**Computed minimum optical phonon frequency and Fermi velocity of crystals that contain phosphorus**

For 6 crystals that contain phosphorus, the minimum optical phonon frequency and Fermi velocity were computed with the unnamed plane-wave code using rVV10. The values are collected in the table below.

```json
[
  {"crystal": "SrSiP2", "structure": "P3m1", "min. optical phonon at Γ (cm⁻¹)": -29.6, "mean Fermi velocity (×10⁵ m/s)": 1.948},
  {"crystal": "In2PN", "structure": "P-6m2", "min. optical phonon at Γ (cm⁻¹)": -185.6, "mean Fermi velocity (×10⁵ m/s)": 2.237},
  {"crystal": "MnFePBr", "structure": "Pmm2", "min. optical phonon at Γ (cm⁻¹)": 94.9, "mean Fermi velocity (×10⁵ m/s)": 2.774},
  {"crystal": "InBP2", "structure": "P-6m2", "min. optical phonon at Γ (cm⁻¹)": -198.2, "mean Fermi velocity (×10⁵ m/s)": 2.949},
  {"crystal": "YInP2", "structure": "P4/mmm", "min. optical phonon at Γ (cm⁻¹)": 38.3, "mean Fermi velocity (×10⁵ m/s)": 5.157},
  {"crystal": "TiInP2", "structure": "P4/mmm", "min. optical phonon at Γ (cm⁻¹)": -91.8, "mean Fermi velocity (×10⁵ m/s)": 4.664}
]
```

Across these crystals, Fermi velocity and minimum optical phonon frequency appear to vary independently of one another. At the upper end of the minimum optical phonon frequency values stands MnFePBr with 94.9 cm⁻¹. The lower end is held by InBP2, with -198.2 cm⁻¹.

When a phonon frequency in the table is negative, it stands for an imaginary frequency. The structure in question is then not stable in this form.